Maximum gap near the Fermi level and maximum atomic spin moment of point defects in crystals that contain sodium

The table lists the maximum gap near the Fermi level and maximum atomic spin moment of 8 point defects in crystals that contain sodium, calculated with PBE in CP2K. Before these runs, PBEsol relaxes each crystal structure.

| crystal | crystal structure | defect | max. gap near the Fermi level (eV) | max. spin moment of an atom (μB) |
|---|---|---|---|---|
| NaH | rock salt | H vacancy, cell of 31 atoms | 2.00 | 0.184 |
| Na2Te | antifluorite | Na-on-Te antisite, cell of 24 atoms | 0.67 | 0.285 |
| NaLiCrO4 | Cmcm | Ta-doped, cell of 28 atoms | 2.37 | 0.288 |
| Na2PdC2 | P-3m1 | B-doped, −2% biaxial strain in the (0001) plane, cell of 30 atoms | 0.36 | 0.298 |
| Na5ReO6 | C2/m | Na vacancy (site 2 of 3), cell of 35 atoms | 2.12 | 0.336 |
| NaS | P6_3/mmc | P-doped, +1% biaxial strain in the (0001) plane, cell of 32 atoms | 0.65 | 0.638 |
| Na3BiO4 | Cmmm | 12.5% N, −0.8% biaxial strain in the (001) plane | 1.50 | 0.906 |
| NaMnO2 | P-1 | Na vacancy, cell of 23 atoms | 0.76 | 3.765 |

The table shows no clear relation between the maximum atomic spin moment and the maximum gap near the Fermi level. The maximum atomic spin moment ranges from 0.184 μB for the H vacancy in NaH up to 3.765 μB for the Na vacancy in NaMnO2.